## Computed elastic constant C12 and shear modulus of crystals of space group P-4m2

Each row is one of 13 crystals of space group P-4m2. The columns hold the elastic constant C12 and shear modulus. We calculated them in SevenNet 0.13.0 with SevenNet-l3i5.

| crystal | C12 (GPa) | shear modulus (GPa) |
|---|---|---|
| TiFeNi3Pd3 | 152.06 | 60 |
| TaSiC2 | 116.11 | 45 |
| Zn5CuO6 | 83.67 | 31 |
| Zr3Ti3In2C2 | 76.47 | 57 |
| In2AsN | 53.57 | 21 |
| La2MnCoGe2 | 38.55 | 18 |
| Al2SbP | 35.25 | 30 |
| Zn4TeSeS2 | 33.74 | 21 |
| GaInAs2 | 28.91 | 26 |
| AlGa3Sb2As2 | 28.85 | 24 |
| In3AgAs2Se2 | 28.73 | 17 |
| GaInBi2 | 26.81 | 10 |
| GaInSb2 | 18.00 | 15 |

Compare the elastic constant C12 with the shear modulus. On the whole, a higher elastic constant C12 comes with a higher shear modulus. The tendency does not always hold. For La2MnCoGe2 the elastic constant C12 is 38.55 GPa, for GaInAs2 it is 28.91 GPa. The shear modulus of La2MnCoGe2 is 18 GPa, which is lower than the 26 GPa of GaInAs2. Look at GaInAs2 28.91 GPa, GaInSb2 18.00 GPa, GaInBi2 26.81 GPa. One element goes down the group, but the elastic constant C12 does not change in one direction. The 4 crystals that contain gallium have a mean elastic constant C12 of 25.64 GPa. For the others the mean is 68.68 GPa.